### Results for crystals that contain lithium: elastic constant C33, shear modulus and Debye temperature

The table lists elastic constant C33, shear modulus and Debye temperature for 8 crystals that contain lithium, calculated with MACE-MPA-0 in MACE 0.3.16. The mean atomic mass is not a calculated result. It follows from the formula.

\begin{tabular}{lrrrrr}
\hline
crystal & structure & mean atomic mass (u) & C33 (GPa) & shear modulus (GPa) & elastic Debye temperature (K) \\
\hline
LiGaS2 & P3m1 & 35.2 & 81.9 & 22 & 335 \\
Li2CeP2 & P4/nmm & 43.2 & 91.9 & 29 & 340 \\
LiAlO2 & P4\_12\_12 & 16.5 & 168.8 & 54 & 690 \\
LiTaNbAgO6 & R3 & 48.5 & 179.5 & 50 & 395 \\
LiNbO3 & R3c & 29.6 & 186.8 & 43 & 466 \\
Li4TaNb2BiO12 & R3 & 39.8 & 198.7 & 63 & 484 \\
Li2HfN2 & P-3m1 & 44.1 & 257.1 & 127 & 633 \\
CsLiNb2O6 & P4/mmm & 42.2 & 329.5 & 89 & 575 \\
\hline
\end{tabular}

A higher Debye temperature mostly goes with a higher shear modulus. Compare LiAlO2 with CsLiNb2O6: the Debye temperature of LiAlO2 is higher at 690 K (against 575 K), but its shear modulus of 54 GPa is lower than the 89 GPa of CsLiNb2O6. The highest Debye temperature belongs to LiAlO2 (690 K), the lowest to LiGaS2 (335 K). Whether every crystal listed can be made remains open, since calculations of this kind do not show it. Some exist only on paper.